### Computed layer spacing and band gap in sheets that contain indium

The table below lists the layer spacing and band gap of 10 sheets that contain indium. I calculated all values with r2SCAN+D4 in the unnamed code.

```json
[
  {"crystal": "InS", "form": "3 layers", "layer spacing (Å)": 4.4024, "band gap (eV)": 2.290},
  {"crystal": "InSe", "form": "3 layers", "layer spacing (Å)": 4.7493, "band gap (eV)": 1.730},
  {"crystal": "AlIn3Se4", "form": "4 layers", "layer spacing (Å)": 4.8858, "band gap (eV)": 1.698},
  {"crystal": "GaInS2", "form": "4 layers", "layer spacing (Å)": 8.0403, "band gap (eV)": 1.069},
  {"crystal": "In2SeS", "form": "2 layers", "layer spacing (Å)": 8.1760, "band gap (eV)": 1.658},
  {"crystal": "Ga3InSe4", "form": "3 layers", "layer spacing (Å)": 8.2107, "band gap (eV)": 1.597},
  {"crystal": "GaInSe2", "form": "2 layers", "layer spacing (Å)": 8.3480, "band gap (eV)": 1.488},
  {"crystal": "In6Te2Se3S", "form": "2 layers", "layer spacing (Å)": 8.7099, "band gap (eV)": 1.438},
  {"crystal": "In2TeSe", "form": "2 layers", "layer spacing (Å)": 8.7209, "band gap (eV)": 1.182},
  {"crystal": "GaInTe2", "form": "parallel, Te over Ga", "layer spacing (Å)": 8.7938, "band gap (eV)": 1.220}
]
```

- Of all entries, GaInTe2 has the largest layer spacing, at 8.7938 Å, and InS the smallest, at 4.4024 Å.
- As a rule, where the band gap is larger, the layer spacing is smaller.
- There are exceptions, such as GaInSe2 and GaInS2: GaInSe2 has the larger band gap (1.488 eV against 1.069 eV), yet its layer spacing is larger (8.3480 Å against 8.0403 Å).
- Among the 3 crystals that contain tellurium, the layer spacing averages 8.7415 Å. The remaining crystals average 6.6875 Å.